This table holds calculated density of states near the Fermi level and work function of 8 films with (010) faces. Method: LDA, program: VASP 6.6.1. Structures had been relaxed with PBEsol before these calculations.

| crystal | crystal structure | film | DOS within 0.2 eV of the Fermi level (states/eV per atom) | work function (eV) |
|---|---|---|---|---|
| WP2(010) | Cmc2_1 | 5.6 Å | 0.83 | 5.2 |
| NiPtRu2(010) | Cm | 4.0 Å | 1.78 | 5.1 |
| TiTaMo2(010) | – | 9 Å, Ta at the surface | 0.99 | 5.1 |
| WMo(010) | Cmmm | 13.4 Å | 0.70 | 5.0 |
| MoCS(010) | Cmc2_1 | 5.0 Å | 0.31 | 4.9 |
| CrMo(010) | – | 11 Å, Cr at the surface | 0.98 | 4.8 |
| WSiGe(010) | Pmmn | 16.0 Å | 0.54 | 4.7 |
| TiCuMo2(010) | – | 9 Å, Cu at the surface | 1.09 | 4.6 |

The work function is largest for WP2(010), at 5.2 eV, and smallest for TiCuMo2(010), at 4.6 eV. No clear trend links the density of states near the Fermi level to the work function in these crystals.